Calculated values of the minimum direct gaps are reported for 11 crystals that contain oxygen. SIESTA was used throughout, with RPBE as the method. The atomic positions and cell parameters had been optimized with PBEsol before these calculations were performed. No calculation is involved in the mean atomic mass, which is fixed by the formula of each compound.

\begin{tabular}{lrrr}
\hline
crystal & structure & minimum direct gap (eV) & mean atomic mass (u) \\
\hline
LiTa2AgO6 & R32 & 2.04 & 57.3 \\
MgSnO3 & R32 & 2.45 & 38.2 \\
TiO2 & P2\_1/c & 2.30 & 26.6 \\
Sr2AlBiO6 & Fm-3m & 0.15 & 50.7 \\
AlGaO3 & R32 & 4.28 & 28.9 \\
CdSi2PbO7 & C2 & 1.55 & 44.3 \\
Zr3SnO8 & Pm-3m & 0.49 & 43.4 \\
Sr2ZrSnO6 & Fm-3m & 4.32 & 48.1 \\
Sr2TiO4 & I4/mmm & 2.19 & 41.0 \\
SrTiO3 & cubic perovskite & 2.26 & 36.7 \\
ZrHfO4 & I4\_1/a & 4.33 & 55.6 \\
\hline
\end{tabular}

For the crystals in the table, the minimum direct gap gives no clear indication of the mean atomic mass.

It should be kept in mind that such calculations give no indication of whether every one of these crystals can be synthesized. Some are known only on paper.